For 8 crystals that contain tin, the table gives the formation energies. These are calculated values, obtained with rev-vdW-DF2 in CP2K. The mean atomic mass in the table is taken from the formula, not from the calculations.

| crystal | mean atomic mass (u) | formation energy (eV/atom) |
|---|---|---|
| SnPb4Te4Se (R3m) | 153.7 | -0.4292 |
| LaYRh6Sn4 (P6/mmm) | 110.0 | -0.4440 |
| Si6SnPb (P-42m) | 61.8 | 0.2366 |
| Ge3Sn3N8 (P-6) | 49.0 | 0.2027 |
| Sr2Sn2As3Cl3 (Cm) | 74.4 | -1.1241 |
| ZrHfSn2Se4S4 (P3m1) | 79.3 | -0.9855 |
| Ta2SnS6 (C2/m) | 74.8 | -0.9776 |
| Mo3SnS8 (Imm2) | 55.3 | -0.7089 |

Of all entries, Si6SnPb has the highest formation energy (0.2366 eV/atom) and Sr2Sn2As3Cl3 has the lowest formation energy (-1.1241 eV/atom). There is no clear trend linking the mean atomic mass to the formation energy in this set. If you separate out the 3 crystals that contain sulfur, their mean formation energy comes to -0.8907 eV/atom. The remaining crystals have a mean of -0.3116 eV/atom.